This table covers 11 crystals of space group P4/mmm. It shows density, effective electron mass and formation energy. Each value is a PBE result from VASP.

\begin{tabular}{lrrr}
\hline
crystal & density (g/cm³) & electron mass (mₑ) & formation energy (eV/atom) \\
\hline
LaLuAl2O6 & 7.3 & 0.533 & -3.2216 \\
SrCaZr2O6 & 4.7 & 0.517 & -3.2124 \\
Ba3HfTi2O9 & 6.7 & 0.675 & -3.2067 \\
Y2ScAlO6 & 4.9 & 0.509 & -3.1057 \\
LuYSc2O6 & 5.8 & 0.555 & -3.0048 \\
RbHf2AlO6 & 6.4 & 0.481 & -2.9114 \\
CaHf2PbO6 & 8.3 & 0.634 & -2.9108 \\
Ba2TiPbO6 & 7.0 & 0.282 & -2.3458 \\
Ba2CaSn3O9 & 6.3 & 0.155 & -2.1364 \\
Rb2CaSnBr6 & 3.4 & 0.200 & -1.6403 \\
KLiBr2 & 3.1 & 0.419 & -1.5073 \\
\hline
\end{tabular}

Crystals with a higher formation energy mostly have a smaller effective electron mass. The trend is not strict. Not every crystal fits. CaHf2PbO6 has a higher formation energy than SrCaZr2O6 (−2.9108 eV/atom against −3.2124 eV/atom), but a larger effective electron mass (0.634 mₑ against 0.517 mₑ).

A caution: some of these crystals exist only on paper. Calculations of this kind do not show which ones can be made.